# Calculated mean nearest-neighbour distance and surface energy for films with (001) faces

I ran EAM calculations in LAMMPS on 10 films with (001) faces to get their mean nearest-neighbour distance and surface energy. The table gives the results.

| crystal | crystal structure | film | mean nearest-neighbour distance (Å) | surface energy (J/m²) |
|---|---|---|---|---|
| AlNi(001) | P2_13 | 9.3 Å | 2.400 | 1.82 |
| Cu3Au2(001) | C2/m | 5.6 Å | 2.530 | 1.49 |
| Pd(001) | Fd-3m | 8.4 Å | 2.597 | 1.69 |
| TiCu(001) | P4/nmm | 11.9 Å | 2.602 | 1.81 |
| Pt(001) | fcc | 5.9 Å | 2.684 | 1.65 |
| WMo(001) | P2_1/m | 20.5 Å | 2.705 | 3.12 |
| Mo(001) | bcc | 6.3 Å | 2.718 | 2.47 |
| TiW2(001) | Fmmm | 20.0 Å | 2.740 | 2.82 |
| Au(001) | bcc | 5.0 Å | 2.779 | 0.69 |
| Ag2Pd(001) | Immm | 13.0 Å | 2.796 | 1.13 |

In this set the surface energy does not follow the mean nearest-neighbour distance in any clear way. WMo(001) has the highest surface energy in the table, 3.12 J/m², and Au(001) the lowest, 0.69 J/m².